The values in this table are calculated band gap and mean nearest-neighbour distance for 7 crystals of two elements, obtained with r2SCAN+rVV10+SOC as implemented in the unnamed code.

```
crystal,band gap (eV),mean nearest-neighbour distance (Å)
Ta2O5 (C2/c),3.67,1.890
InI (Cmcm),1.17,3.207
PbSe (Cmcm),0.75,2.793
PdSi (Pnma),0.00,2.432
Si3Sn (P3m1),0.00,2.418
HgSe (zinc blende),0.00,2.651
BaSi2 (CdI2 type),0.00,2.721
```

The largest mean nearest-neighbour distance in the table belongs to InI, at 3.207 Å, and the smallest to Ta2O5, at 1.890 Å. No clear connection between the band gap and the mean nearest-neighbour distance appears in these data.